# Computed defect formation energy and density of states near the Fermi level across point defects in crystals that contain nitrogen

Calculated with LDA in GPAW 26.7.0, the defect formation energy and density of states near the Fermi level of 9 point defects in crystals that contain nitrogen are collected in the table below.

| crystal | crystal structure | defect | defect formation energy (eV) | DOS within 0.4 eV of the Fermi level (states/eV per atom) |
|---|---|---|---|---|
| TaNbN2 | P-6m2 | N vacancy, cell of 35 atoms | 5.439 | 0.20 |
| NbW2C2N | P3m1 | C interstitial, cell of 25 atoms | 4.068 | 0.23 |
| Ti3CN2 | P2_1/m | Ti vacancy (next to 2 C and 4 N), cell of 23 atoms | 5.716 | 0.24 |
| HfMoCN | P3m1 | Hf vacancy, cell of 35 atoms | 3.303 | 0.31 |
| HfNbCN | R3m | Nb-on-Hf antisite, cell of 28 atoms | 1.112 | 0.32 |
| WMoN2 | P3m1 | Mo vacancy (site 1 of 2), cell of 31 atoms | 1.220 | 0.35 |
| WMo3N4 | P-3m1 | W-on-Mo antisite (site 1 of 2), cell of 32 atoms | 0.181 | 0.40 |
| MoN | P6_3mc | N vacancy (site 2 of 2), cell of 31 atoms | 0.833 | 0.44 |
| ZrTiN | Pmn2_1 | Zr vacancy, cell of 23 atoms | 3.980 | 0.67 |

Of all entries, the Ti vacancy in Ti3CN2 reaches the highest defect formation energy (5.716 eV) and the W-on-Mo antisite in WMo3N4 the lowest (0.181 eV). Where the density of states near the Fermi level is higher, the defect formation energy is usually lower.

Compare the Zr vacancy in ZrTiN with the Nb-on-Hf antisite in HfNbCN: the density of states near the Fermi level is 0.67 states/eV per atom against 0.32 states/eV per atom, while the defect formation energy is 3.980 eV against 1.112 eV, so the Zr vacancy in ZrTiN has the higher defect formation energy despite the higher density of states near the Fermi level. The 4 crystals that contain molybdenum have a mean defect formation energy of 1.384 eV, the others one of 4.063 eV.